Here I collect 15 point defects in crystals that contain lead and give their distance to the site's neighbours and change in volume per atom, each calculated with LDA using CP2K.

```
crystal      crystal structure                                                                defect  mean distance to neighbours (Å)  change in volume (%)
Si3Ge6SnPb2               P31m                                            Ga-doped, cell of 36 atoms                             2.40                 -2.10
Pb2Bi2Te5                P-3m1                                                              12.5% Ga                             2.79                 -1.77
NaPb3               Cu3Au type                                                              8.33% In                             3.33                 -0.98
SnPb3S4                   Cmmm                                            Al-doped, cell of 32 atoms                             2.57                 -0.53
Ti3Pb                 P6_3/mmc                    16.7% Mg, +1.2% biaxial strain in the (0001) plane                             2.93                 -0.11
Ti4ZnPbN2                P-6m2                                                                 25% O                             2.07                  0.04
PbTe                 rock salt                                            Bi-doped, cell of 32 atoms                             3.16                  0.07
PbSb2Te4                  R-3m                                            Br-doped, cell of 28 atoms                             3.04                  0.23
MgPb2                    P-6m2                                            Bi-doped, cell of 24 atoms                             3.32                  0.48
SnPbTeS                    R3m                                            Bi-doped, cell of 28 atoms                             3.00                  0.54
ZnPbS2                    R-3m  In-doped, −4.5% biaxial strain in the (0001) plane, cell of 32 atoms                             2.43                  0.59
Pb4TeS3                   Amm2                                             I-doped, cell of 32 atoms                             3.20                  0.72
SiGe2Pb                  P-4m2                                            Bi-doped, cell of 32 atoms                             2.78                  2.40
PbO2                    rutile                                                               12.5% C                             2.21                  4.14
Si5PbC6                   P3m1                                                               16.7% N                             1.82                  5.88
```

As far as this table goes, the change in volume per atom does not follow the distance to the site's neighbours in any recognisable way.